The table below lists the minimum optical phonon frequency, maximum zone-centre phonon frequency without LO shift and band gap of 16 crystals that contain boron, calculated with PBE in VASP 6.6.1.

| crystal | structure | min. optical phonon at Γ (cm⁻¹) | max. phonon at Γ, no LO shift (cm⁻¹) | band gap (eV) |
|---|---|---|---|---|
| Al3BAs4 | P-4m2 | 77 | 560.5 | 0.877 |
| In2B2SbAs2P | C2 | 71 | 623.7 | 0.166 |
| AlBSbP | P3m1 | 89 | 643.7 | 0.684 |
| GaBSbP | R3m | 85 | 671.9 | 0.713 |
| CoB | Cmcm | 191 | 687.2 | 0.000 |
| ScNbB2 | Pmn2_1 | 168 | 688.5 | 0.000 |
| Be2B | antifluorite | 482 | 689.7 | 0.000 |
| B4Sb2AsP | P-42m | 135 | 698.8 | 0.760 |
| ScB2 | P6/mmm | 414 | 740.6 | 0.000 |
| HfB2 | P6/mmm | 439 | 804.0 | 0.000 |
| LiBS2 | R3m | 128 | 927.0 | 1.059 |
| NbAlB4 | Pmmm | 175 | 949.1 | 0.000 |
| B2PN | P3m1 | 275 | 953.7 | 0.440 |
| B4AsPN2 | P3m1 | 127 | 961.8 | 0.000 |
| BSbO3 | P2_1/m | -99 | 1197.5 | 3.585 |
| InBO3 | Pmmn | 49 | 1499.0 | 1.782 |

In most cases a crystal with a higher minimum optical phonon frequency than another has a smaller band gap. One pair that goes against it is LiBS2 (minimum optical phonon frequency 128 cm⁻¹, band gap 1.059 eV) and In2B2SbAs2P (minimum optical phonon frequency 71 cm⁻¹, band gap 0.166 eV). LiBS2 has the higher minimum optical phonon frequency, yet its band gap is larger. A negative value in this phonon table marks an imaginary frequency, and an imaginary frequency means the structure is unstable in this form. Not all of these crystals may be possible to make, and calculations of this kind cannot decide that. Some exist only on paper.